Using Quantum ESPRESSO 7.5 with PBE+D3, we calculated the band gaps of 19 crystals of three elements. The results are tabulated here. All structures had previously been relaxed at the PBE level. Mean atomic masses follow directly from the chemical formulae and were not computed.

```
crystal            mean atomic mass (u)  band gap (eV)
GaInN2 (P3m1)                     53.14            0.2
Li7Ag2N3 (R-3m)                   25.53            0.6
Li3PO4 (Pmn2_1)                   14.47            6.0
HgZnTe2 (P3m1)                   130.29            0.0
Ga3InP4 (R3m)                     55.99            0.9
MgSiP2 (Pna2_1)                   28.58            1.8
Si5SnC6 (P3m1)                    27.60            0.8
GeSnO4 (Pmn2_1)                   42.56            0.7
In2PCl (Pmn2_1)                   74.02            0.5
GaIn2Sb3 (Cmc2_1)                110.77            0.0
MgZnO2 (P-4m2)                    30.42            1.9
Mg3ZnO4 (Pm-3m)                   25.29            2.2
Al6GaSb7 (R3m)                    77.42            0.6
Sn3CO8 (P3m1)                     41.34            0.2
In2Si2O7 (C2/m)                   36.16            2.7
CdSO4 (Pmn2_1)                    34.74            3.1
GaInP2 (P3m1)                     61.62            0.5
SiGeO4 (Cmmm)                     27.45            2.6
GaAl3N4 (P3m1)                    25.84            3.1
```

- A larger band gap mostly goes with a lower mean atomic mass, though not in every case.
- Compared with Li7Ag2N3, In2Si2O7 has a larger band gap (2.7 eV versus 0.6 eV) and yet a higher mean atomic mass (36.16 u versus 25.53 u).
- The 8 crystals that contain oxygen have a mean band gap of 2.4 eV, the others 0.8 eV.

Band gaps calculated with PBE+D3 are usually smaller than measured ones.